Mean nearest-neighbour distance and formation energy of crystals that contain gallium

This table gathers calculated mean nearest-neighbour distance and formation energy for 10 crystals that contain gallium. The calculations were done in Quantum ESPRESSO with PBEsol.

```
crystal       structure  mean nearest-neighbour distance (Å)  formation energy (eV/atom)
La3GaIn4         I4/mcm                               3.0307                     −0.5694
VGaGe2              R3m                               2.6919                      0.1402
GaO              I4/mmm                               2.0117                     −1.5779
AlGaAg2O4         P-6m2                               1.9921                     −1.6543
Al2GaInAs2P2         Cm                               2.4258                     −0.3592
AlGaIn2AsN3        Amm2                               2.0649                     −0.1416
GaTlAg2O4         P-3m1                               2.0760                     −0.7996
Ga3Sb3As4P2          Cm                               2.4843                     −0.0604
YZnGaO4             R3m                               1.9821                     −2.4119
GaSb2P3            Imm2                               2.4870                      0.0304
```

Crystals with a higher formation energy mostly have a larger mean nearest-neighbour distance as well. Ga3Sb3As4P2 and La3GaIn4 go against this. Although Ga3Sb3As4P2 has the higher formation energy of the two, −0.0604 eV/atom against −0.5694 eV/atom, its mean nearest-neighbour distance is smaller, 2.4843 Å against 3.0307 Å. La3GaIn4 has the largest mean nearest-neighbour distance here, 3.0307 Å, while YZnGaO4 has the smallest mean nearest-neighbour distance, 1.9821 Å.

Whether all of these crystals can be made is not something these calculations can answer, and some of them have so far only been described on paper.